### Lattice parameter b and volume per atom across crystals of space group P2 that contain oxygen

Using the unnamed code with PBEsol, we calculated the lattice parameter b and volume per atom of 8 crystals of space group P2 that contain oxygen. The table summarises these values.

```
crystal    b (Å)  volume per atom (Å³)
MgTiTa2O8  5.636                10.928
MgMnW2O8   5.692                11.038
MgHfTa2O8  5.694                11.514
MgZrTa2O8  5.689                11.565
Na6WGeO8   6.573                11.769
Hf2TiSiO8  5.395                11.836
HfSiO4     5.578                15.455
HfSiSnO6   6.310                19.988
```

For this set of crystals, the lattice parameter b and the volume per atom vary without any clear link between them.